Crystals that contain bromine, band gaps

Calculated values of the band gaps follow for 9 crystals that contain bromine. The method is r2SCAN, and the program is GPAW. The mean atomic mass requires no calculation beyond the formula.

| crystal | mean atomic mass (u) | band gap (eV) |
|---|---|---|
| CaBrCl (P2/m) | 51.81 | 5.389 |
| CsCaIBr2 (P4/mmm) | 91.94 | 4.796 |
| PbBrCl (P4/nmm) | 107.52 | 2.939 |
| Mg4PBr5 (P-62m) | 52.77 | 2.646 |
| Ca3AsBr3 (Pm-3m) | 62.12 | 2.031 |
| RbS3Br (R3m) | 52.31 | 1.856 |
| Mg2PBr (P-6m2) | 39.87 | 1.314 |
| AgBr (rock salt) | 93.89 | 1.254 |
| Na2PbPBr (Cmmm) | 72.81 | 0.000 |

The band gap ranges from 0.000 eV for Na2PbPBr to 5.389 eV for CaBrCl. In this table, the band gap and the mean atomic mass show no clear relation. Averaged over the 3 crystals that contain calcium, the band gap is 4.072 eV. Averaged over the others, it is 1.668 eV.